Calculated density of states near the Fermi level, maximum atomic spin moment and work function of films that contain iron

The following table gives calculated values of density of states near the Fermi level, maximum atomic spin moment and work function for 17 films that contain iron. All values were obtained with r2SCAN in VASP 6.6.1. The structures used here are those obtained from a previous relaxation with PBEsol.

```json
[
  {"crystal": "FeRh(110)", "crystal structure": "CsCl type", "film": "6.3 Å", "DOS within 0.2 eV of the Fermi level (states/eV per atom)": 0.5, "max. spin moment of an atom (μB)": 3.40, "work function (eV)": 4.83},
  {"crystal": "FeNiB(110)", "crystal structure": "Fmmm", "film": "5.3 Å", "DOS within 0.2 eV of the Fermi level (states/eV per atom)": 0.6, "max. spin moment of an atom (μB)": 3.00, "work function (eV)": 4.42},
  {"crystal": "CsFe2As2(101)", "crystal structure": "I4/mmm", "film": "7.2 Å", "DOS within 0.2 eV of the Fermi level (states/eV per atom)": 0.6, "max. spin moment of an atom (μB)": 2.55, "work function (eV)": 3.41},
  {"crystal": "MnFeNiPd(110)", "crystal structure": "P4mm", "film": "5.7 Å", "DOS within 0.2 eV of the Fermi level (states/eV per atom)": 0.6, "max. spin moment of an atom (μB)": 4.18, "work function (eV)": 4.45},
  {"crystal": "FeCo(100)", "crystal structure": "Cmmm", "film": "4.2 Å", "DOS within 0.2 eV of the Fermi level (states/eV per atom)": 0.6, "max. spin moment of an atom (μB)": 3.15, "work function (eV)": 3.73},
  {"crystal": "FeGe(001)", "crystal structure": "P2_13", "film": "6.9 Å", "DOS within 0.2 eV of the Fermi level (states/eV per atom)": 0.6, "max. spin moment of an atom (μB)": 2.48, "work function (eV)": 4.45},
  {"crystal": "Fe2O3(0001)", "crystal structure": "R-3c", "film": "8.8 Å", "DOS within 0.2 eV of the Fermi level (states/eV per atom)": 0.6, "max. spin moment of an atom (μB)": 3.73, "work function (eV)": 3.34},
  {"crystal": "MnFeNi2(110)", "crystal structure": "Pmmm", "film": "8.1 Å", "DOS within 0.2 eV of the Fermi level (states/eV per atom)": 0.6, "max. spin moment of an atom (μB)": 3.84, "work function (eV)": 4.72},
  {"crystal": "Fe5Ge3Pb2(10-10)", "crystal structure": "–", "film": "7 Å, Pb at the surface", "DOS within 0.2 eV of the Fermi level (states/eV per atom)": 0.6, "max. spin moment of an atom (μB)": 2.48, "work function (eV)": 4.28},
  {"crystal": "Fe3Ni5Ru2(110)", "crystal structure": "–", "film": "9 Å, Ru at the surface", "DOS within 0.2 eV of the Fermi level (states/eV per atom)": 0.7, "max. spin moment of an atom (μB)": 2.97, "work function (eV)": 4.78},
  {"crystal": "MnFe2NiPt2(110)", "crystal structure": "P4/mmm", "film": "7.6 Å", "DOS within 0.2 eV of the Fermi level (states/eV per atom)": 0.7, "max. spin moment of an atom (μB)": 4.30, "work function (eV)": 4.73},
  {"crystal": "FeCoNi2(110)", "crystal structure": "Pmmm", "film": "8.0 Å", "DOS within 0.2 eV of the Fermi level (states/eV per atom)": 0.7, "max. spin moment of an atom (μB)": 3.07, "work function (eV)": 5.03},
  {"crystal": "Fe3Co(010)", "crystal structure": "Immm", "film": "4.0 Å", "DOS within 0.2 eV of the Fermi level (states/eV per atom)": 0.7, "max. spin moment of an atom (μB)": 2.90, "work function (eV)": 4.81},
  {"crystal": "FeNi(100)", "crystal structure": "P4/nmm", "film": "3.7 Å", "DOS within 0.2 eV of the Fermi level (states/eV per atom)": 0.8, "max. spin moment of an atom (μB)": 3.05, "work function (eV)": 3.95},
  {"crystal": "FeNi2Pt(110)", "crystal structure": "Pmmm", "film": "4.2 Å", "DOS within 0.2 eV of the Fermi level (states/eV per atom)": 0.8, "max. spin moment of an atom (μB)": 3.27, "work function (eV)": 5.12},
  {"crystal": "MnFe6(100)", "crystal structure": "C2/m", "film": "13.1 Å", "DOS within 0.2 eV of the Fermi level (states/eV per atom)": 0.8, "max. spin moment of an atom (μB)": 2.93, "work function (eV)": 4.28},
  {"crystal": "FeNi2Pd2Pt(100)", "crystal structure": "C2", "film": "8.7 Å", "DOS within 0.2 eV of the Fermi level (states/eV per atom)": 0.8, "max. spin moment of an atom (μB)": 3.38, "work function (eV)": 5.01}
]
```

No clear relation between the maximum atomic spin moment and the work function is evident in this table. A similar maximum atomic spin moment does not guarantee a similar work function: FeCoNi2(110) and FeNi(100), at 3.07 μB and 3.05 μB, have a work function of 5.03 eV and 3.95 eV respectively. Of the crystals in the table, 4 contain manganese. Their mean maximum atomic spin moment is 3.81 μB, while that of the remaining crystals is 3.03 μB.